### Maximum atomic spin moment and outward shift of the neighbours computed for point defects in crystals that contain arsenic

For 6 point defects in crystals that contain arsenic, the maximum atomic spin moment and outward shift of the neighbours given below were obtained from PBEsol calculations performed with GPAW.

| crystal | crystal structure | defect | max. spin moment of an atom (μB) | mean outward shift of neighbours (Å) |
|---|---|---|---|---|
| AlInAsP | Pmm2 | As vacancy, cell of 31 atoms | 0.05 | -0.2 |
| As2Se3 | – | As vacancy, sheet, cell of 29 atoms | 0.22 | -0.2 |
| Al2AsP | R3m | P vacancy, −1% biaxial strain in the (0001) plane, cell of 27 atoms | 0.05 | -0.2 |
| AlGa4InAs6 | P3m1 | Al-on-As antisite (site 3 of 6), cell of 36 atoms | 0.01 | 0.0 |
| BAs | zinc blende | As vacancy, cell of 31 atoms | 0.04 | 0.1 |
| Sr3AsBr3 | Pm-3m | Br-on-As antisite, cell of 28 atoms | 0.00 | 0.1 |

As a rule, though not without exceptions, crystals whose outward shift of the neighbours is larger have a smaller maximum atomic spin moment. Not all crystals follow this pattern. The outward shift of the neighbours is larger for the As vacancy in BAs (0.1 Å) than for the Al-on-As antisite in AlGa4InAs6 (0.0 Å), whereas the maximum atomic spin moment of the As vacancy in BAs (0.04 μB) is larger than that of the Al-on-As antisite in AlGa4InAs6 (0.01 μB). The maximum atomic spin moment ranges from 0.00 μB for the Br-on-As antisite in Sr3AsBr3 to 0.22 μB for the As vacancy in As2Se3.